### Longitudinal speed of sound, shear modulus and Debye temperature across a set of crystals that contain barium

The table lists the longitudinal speed of sound, shear modulus and Debye temperature of 20 crystals that contain barium, all calculated with PET-MAD-S 1.6 in UPET 0.3.1.

\begin{tabular}{lrrr}
\hline
crystal & longitudinal speed of sound (km/s) & shear modulus (GPa) & elastic Debye temperature (K) \\
\hline
BaTiO3 (cubic perovskite) & 7.28 & 114.5 & 612 \\
Ba2VInO6 (P4/mmm) & 6.33 & 89.6 & 512 \\
Ba2Zr2N3F3 (P4mm) & 5.21 & 48.1 & 382 \\
BaSrSi12 (Amm2) & 6.28 & 47.7 & 458 \\
BaAlSi (P-6m2) & 5.34 & 40.7 & 354 \\
BaLaAuSi3 (Amm2) & 4.27 & 36.4 & 274 \\
Ba3SrSi4N8 (Cm) & 5.38 & 34.4 & 355 \\
BaAgAs (P6\_3/mmc) & 3.84 & 32.8 & 247 \\
BaSrSi4 (C222\_1) & 5.03 & 30.7 & 323 \\
BaSr3Si8 (R32) & 5.16 & 28.7 & 325 \\
BaF2 (fluorite) & 4.49 & 28.4 & 296 \\
BaSrZn2N2F2 (P4mm) & 4.47 & 26.1 & 288 \\
Ba2Li2AsP (Pmm2) & 4.05 & 23.7 & 265 \\
BaW2Se6 (C2/m) & 3.45 & 21.4 & 201 \\
BaCa3Cl4F4 (I4mm) & 4.65 & 20.1 & 301 \\
Ba2BrClF2 (P2\_1/m) & 3.72 & 19.1 & 228 \\
BaMgCl2F2 (Cm) & 4.15 & 14.1 & 242 \\
Ba2SeS3 (P1) & 3.58 & 13.1 & 192 \\
BaCdF4 (R-3m) & 4.10 & 12.7 & 203 \\
RbBaI3 (Pnma) & 2.21 & 6.1 & 110 \\
\hline
\end{tabular}

Looking at Debye temperature, the range runs from 110 K for RbBaI3 up to 612 K for BaTiO3. On the whole, the crystals with a higher longitudinal speed of sound are also the ones with a higher Debye temperature. BaMgCl2F2 breaks this: its longitudinal speed of sound is higher than that of Ba2Li2AsP, 4.15 km/s against 4.05 km/s, yet its Debye temperature is lower, 242 K against 265 K.